For 12 point defects in crystals that contain oxygen we compute the gap between filled and empty levels and maximum atomic spin moment with PBEsol, using SIESTA 5.4.2, and collect the results in the table below. We take the crystal structures from relaxations carried out beforehand with HSE06.

| crystal | crystal structure | defect | gap between filled and empty levels (eV) | max. spin moment of an atom (μB) |
|---|---|---|---|---|
| Sr3MoO6 | P2_1/c | P-doped, cell of 40 atoms | 0.02 | 0.6 |
| AlWO4 | C2/m | B-doped, cell of 36 atoms | 0.07 | 0.6 |
| NbGaO4 | C2/m | 25% Zn | 0.12 | 0.5 |
| ZrO2 | P2_1/c | Au-doped, cell of 24 atoms | 0.28 | 0.4 |
| MgMoO4 | C2/m | P-doped, cell of 48 atoms | 0.38 | 0.6 |
| Ba2LaTaO6 | R-3 | N-doped, cell of 30 atoms | 0.26 | 0.8 |
| Ca2PtO4 | Pbam | F-doped, cell of 28 atoms | 0.19 | 0.5 |
| LiLa2FeO6 | R-3 | 16.7% S | 0.46 | 2.4 |
| Ta2VO6 | P4_2/mnm | S-doped, cell of 36 atoms | 0.05 | 2.5 |
| Ta2O5 | Pmmn | 12.5% Cr | 0.78 | 1.0 |
| NbAlO4 | C2/m | Sn-doped, cell of 36 atoms | 0.15 | 0.6 |
| Na3InP2O8 | C2/m | Sn-doped, cell of 56 atoms | 0.37 | 0.6 |

We find no clear connection between the gap between filled and empty levels and the maximum atomic spin moment of these crystals.